Calculated defect formation energy and maximum gap near the Fermi level of point defects in crystals that contain aluminium

We ran PBE calculations in VASP on 10 point defects in crystals that contain aluminium and collected their defect formation energy and maximum gap near the Fermi level in the table below.

| crystal | crystal structure | defect | defect formation energy (eV) | max. gap near the Fermi level (eV) |
|---|---|---|---|---|
| Al4GaP5 | R3m | P vacancy (site 2 of 5), cell of 29 atoms | 3.50 | 0.9 |
| Sc2Al2InN5 | Cm | Al vacancy (6-fold site), cell of 29 atoms | 6.90 | 1.9 |
| Al2SbAs | P-4m2 | Al vacancy (next to 2 As and 2 Sb), cell of 31 atoms | 2.88 | 0.7 |
| Mg2Al3GaO8 | C2/m | O vacancy (next to 2 Al, 1 Ga and 1 Mg), cell of 27 atoms | 5.89 | 2.6 |
| Al2AsP | P3m1 | As vacancy, cell of 35 atoms | 3.88 | 0.9 |
| Al5GaN6 | P31m | N vacancy (site 3 of 3), cell of 35 atoms | 5.19 | 2.5 |
| Al3GaO6 | R3 | Al vacancy (site 3 of 3), cell of 69 atoms | 11.72 | 4.2 |
| LiAlW2O8 | P2 | W interstitial, cell of 25 atoms | 2.96 | 1.4 |
| AlGa4As5 | I-4 | Al-on-As antisite (next to 1 Al and 3 Ga), cell of 30 atoms | 2.71 | 0.2 |
| AlGaCu2O4 | P-3m1 | Cu vacancy, cell of 31 atoms | 1.06 | 1.5 |

Crystals with a higher defect formation energy tend to have a larger maximum gap near the Fermi level as well, though this is a tendency and not a strict rule. An exception to watch for is the P vacancy in Al4GaP5. Its defect formation energy of 3.50 eV is above the 1.06 eV of the Cu vacancy in AlGaCu2O4, and still its maximum gap near the Fermi level (0.9 eV) is smaller than that of the Cu vacancy in AlGaCu2O4 (1.5 eV).

The maximum gap near the Fermi level ranges from 0.2 eV for the Al-on-As antisite in AlGa4As5 up to 4.2 eV for the Al vacancy in Al3GaO6. For the 3 entries that contain arsenic, the mean maximum gap near the Fermi level comes to 0.6 eV. For all other entries it is 2.1 eV.